We calculated the elastic constant C11 and lattice parameter a of 13 crystals with the half-Heusler structure that contain germanium using PET-OMAD-S as implemented in UPET 0.3.1. The table below collects the values.

\begin{tabular}{lrr}
\hline
crystal & C11 (GPa) & a (Å) \\
\hline
MgInGe & 27.6 & 6.6048 \\
LiTlGe & 63.4 & 6.4174 \\
InCuGe & 63.8 & 6.1649 \\
InAuGe & 65.5 & 6.3980 \\
AlAgGe & 78.0 & 6.1102 \\
LiInGe & 80.1 & 6.2911 \\
MgCdGe & 81.9 & 6.3817 \\
LiGaGe & 94.0 & 5.9383 \\
NaAlGe & 103.4 & 6.3102 \\
LiAlGe & 110.0 & 5.9560 \\
ZrPdGe & 169.7 & 6.0914 \\
TiPdGe & 178.4 & 5.8821 \\
HfNiGe & 246.1 & 5.7927 \\
\hline
\end{tabular}

Crystals with a higher elastic constant C11 mostly had a smaller lattice parameter a. One exception was MgCdGe compared with InCuGe. Its elastic constant C11 was higher, at 81.9 GPa versus 63.8 GPa, but its lattice parameter a, at 6.3817 Å, was larger than the 6.1649 Å of InCuGe. The highest elastic constant C11 belonged to HfNiGe (246.1 GPa), the lowest to MgInGe (27.6 GPa). Among the 4 crystals that contain indium, the elastic constant C11 averaged 59.2 GPa, against 125.0 GPa among the rest.